Films with (10-10) faces: band gap and electron affinity

Calculations with LDA in CP2K 2026.2 gave the band gap and electron affinity listed here for 12 films with (10-10) faces.

```
crystal           crystal structure                     film  band gap (eV)  electron affinity (eV)
InN(10-10)                 wurtzite                   12.2 Å            0.2                    5.25
Cs2ZrF6(10-10)                P-3m1                   16.1 Å            6.8                    0.68
ZnSe(10-10)                wurtzite                   10.3 Å            1.7                    3.96
AlN(10-10)                 wurtzite                   10.8 Å            2.9                    2.98
AlP(10-10)                 wurtzite                    6.7 Å            1.8                    4.11
AlGaCu2O4(10-10)              P-3m1                   12.6 Å            0.9                    4.38
Pb4SeS3(10-10)                 R-3m                    6.1 Å            0.4                    4.45
ZnS(10-10)                   P6_3mc                    4.4 Å            0.7                    4.19
Cd3TeSe2(10-10)                   –  11 Å, Te at the surface            0.7                    4.50
Ge(10-10)                  P6_3/mmc          6.9 Å, H-capped            1.0                    3.06
SiC(10-10)                 wurtzite         10.7 Å, H-capped            2.7                    2.24
CdS(10-10)                NiAs type                    6.6 Å            0.8                    5.01
```

Of all entries, InN(10-10) has the largest electron affinity (5.25 eV) and Cs2ZrF6(10-10) the smallest (0.68 eV). Across the table, the electron affinity tends to be smaller in crystals whose band gap is larger. Compare AlP(10-10) and Ge(10-10): the band gap is 1.8 eV for AlP(10-10) and 1.0 eV for Ge(10-10), while the electron affinity is 4.11 eV and 3.06 eV. So the crystal with the larger band gap here has the larger electron affinity.